This exercise uses 10 point defects in crystals that contain rhodium. Their change in volume per atom and distance to the site's neighbours come from calculations with PET-OMAD-S in UPET.

```
crystal   crystal structure                                              defect  change in volume (%)  mean distance to neighbours (Å)
Rh3Pb2S2               R-3m                           N-doped, cell of 28 atoms                 -1.59                            2.001
Rh4SbAs                R-3m                                               25% P                 -1.18                            2.407
LaRh3B                Pm-3m                                             14.3% O                  0.47                            2.170
Cd2Rh                P4/mmm     25% Pd, −0.8% biaxial strain in the (001) plane                 -0.02                            2.774
Rh3Ru7                P-6m2                                            11.1% Pt                  0.39                            2.701
RhSbS                 P2_13                                              25% Cl                  2.03                            2.558
Rh2Ir             CdI2 type  11.1% Ag, −1.6% biaxial strain in the (0001) plane                  0.27                            2.713
RhTe2                  Pa-3                           I-doped, cell of 24 atoms                  0.60                            2.852
AlRh3              P6_3/mmc                          Ga-doped, cell of 24 atoms                  0.15                            2.672
Rh2Sn                  Pnma                                              25% In                 -0.18                            2.746
```

Is the change in volume per atom related to the distance to the site's neighbours here? The table shows no clear link. Of all the crystals, RhSbS with 25% Cl has the largest change in volume per atom. It is 2.03 %. At the other end stands N-doped Rh3Pb2S2, with -1.59 %.